The table lists the outward shift of the neighbours and maximum atomic spin moment of 13 point defects in crystals that contain silver, all calculated with PBEsol in the unnamed code.

<table>
<tr><th>crystal</th><th>crystal structure</th><th>defect</th><th>mean outward shift of neighbours (Å)</th><th>max. spin moment of an atom (μB)</th></tr>
<tr><td>CoAg</td><td>R-3m</td><td>Co-on-Ag antisite, cell of 32 atoms</td><td>-0.08</td><td>1.8</td></tr>
<tr><td>CoAgO2</td><td>P6_3/mmc</td><td>Co vacancy, cell of 31 atoms</td><td>0.13</td><td>0.5</td></tr>
<tr><td>LiTa2AgO6</td><td>R3</td><td>Ta vacancy (site 2 of 2), cell of 39 atoms</td><td>0.14</td><td>0.3</td></tr>
<tr><td>TaCr3Ag2S8</td><td>R-3m</td><td>Ag-on-S antisite (next to 1 Ag and 3 Cr), cell of 28 atoms</td><td>0.26</td><td>2.8</td></tr>
<tr><td>AgHgAsS3</td><td>Cc</td><td>Ag vacancy, cell of 35 atoms</td><td>0.13</td><td>0.2</td></tr>
<tr><td>AlCoAg</td><td>I4mm</td><td>Al vacancy, cell of 26 atoms</td><td>-0.35</td><td>1.1</td></tr>
<tr><td>CrAg2O2</td><td>P-3m1</td><td>O vacancy, cell of 34 atoms</td><td>-0.02</td><td>2.3</td></tr>
<tr><td>Al2CoAg</td><td>P4/mmm</td><td>Co-on-Ag antisite, cell of 32 atoms</td><td>-0.06</td><td>0.7</td></tr>
<tr><td>Cs2YAgBr6</td><td>Fm-3m</td><td>Br vacancy, cell of 29 atoms</td><td>-0.87</td><td>0.2</td></tr>
<tr><td>Fe3Ag</td><td>Cu3Au type</td><td>Ag vacancy, cell of 31 atoms</td><td>-0.09</td><td>2.6</td></tr>
<tr><td>RbKAlAgF6</td><td>F-43m</td><td>F vacancy, cell of 39 atoms</td><td>-0.08</td><td>0.2</td></tr>
<tr><td>Na3Ag2Cl5</td><td>Immm</td><td>Ag vacancy, cell of 29 atoms</td><td>0.18</td><td>0.1</td></tr>
<tr><td>Ti3Ag2P6TeO24</td><td>R3</td><td>P vacancy (site 2 of 2), cell of 35 atoms</td><td>0.37</td><td>0.3</td></tr>
</table>

The P vacancy in Ti3Ag2P6TeO24 has the largest outward shift of the neighbours in the table, 0.37 Å, and the Br vacancy in Cs2YAgBr6 has the smallest, at -0.87 Å. No clear connection between the maximum atomic spin moment and the outward shift of the neighbours appears among these crystals.